12 films that contain silicon listed. Their minimum direct gap, ionisation energy and surface energy relative to the bulk and H2 were calculated with PBE, run in GPAW 26.7.0.

```
crystal          crystal structure              film  minimum direct gap (eV)  ionisation energy (eV)  surface energy against bulk and H2 (J/m²)
SiGe4(001)                    C2/m   5.5 Å, H-capped                      2.0                    5.18                                       0.52
Si2Ge(001)                    C2/m  13.5 Å, H-capped                      0.7                    4.47                                       0.35
Si3Ge2(100)                   C2/m  17.1 Å, H-capped                      0.9                    4.57                                       0.30
SiGe3Sn2(11-20)               P3m1   4.2 Å, H-capped                      1.9                    4.98                                       0.29
Si4Ge(100)                    C2/m  16.9 Å, H-capped                      0.9                    4.66                                       0.27
SiSn(110)              zinc blende   4.3 Å, H-capped                      2.0                    5.01                                       0.27
SiGe(110)              zinc blende   7.9 Å, H-capped                      1.3                    4.62                                       0.23
Si2GeSn(11-20)                P3m1   6.2 Å, H-capped                      2.3                    5.09                                       0.20
Si3Ge(010)                    Imm2   6.4 Å, H-capped                      1.1                    4.69                                       0.18
Si2Sn(110)                    Imma   7.7 Å, H-capped                      1.9                    4.94                                       0.15
Si3Sn(10-10)                 P-3m1   7.0 Å, H-capped                      0.6                    4.40                                       0.11
SiC(10-10)                  P6_3mc   5.4 Å, H-capped                      3.2                    5.10                                      -0.08
```

Ionisation energy runs from 4.40 eV for Si3Sn(10-10) up to 5.18 eV for SiGe4(001). Minimum direct gap and ionisation energy tend to rise together here. There are exceptions. Compare Si2GeSn(11-20) and SiGe4(001). Si2GeSn(11-20) has the larger minimum direct gap, 2.3 eV against 2.0 eV. But its ionisation energy is lower, 5.09 eV against 5.18 eV.